Results for crystals of three elements: band gaps

The table below gives the band gaps of 10 crystals of three elements, as calculated with HSE03 in VASP. The crystal structures had been relaxed with PBE before these calculations were made. The mean atomic mass is not a result of the calculations but follows directly from the formula.

```
crystal,structure,band gap (eV),mean atomic mass (u)
TiSi2O6,C2,5.5,22.23
HfSnO4,I4_1/amd,3.8,60.20
HfSnO4,Cmmm,3.5,60.20
InB2N3,Cm,3.3,29.74
GeSnO4,Pnc2,2.4,42.56
CuAg3Cl4,P-43m,1.9,66.12
GaAlAs2,Pmn2_1,1.6,61.64
Mg3CdS4,Pm-3m,1.3,39.20
CsInCl3,P6_3/mmc,0.0,70.82
La2AsN,P4/mmm,0.0,91.69
```

For the 4 crystals that contain oxygen, the mean band gap is 3.8 eV. For the remaining ones, it is 1.4 eV. Where the band gap is larger, the mean atomic mass is mostly lower. This does not hold for HfSnO4 (I4_1/amd) and Mg3CdS4. The band gap of HfSnO4 (I4_1/amd) is larger (3.8 eV against 1.3 eV), but its mean atomic mass is higher, at 60.20 u against 39.20 u.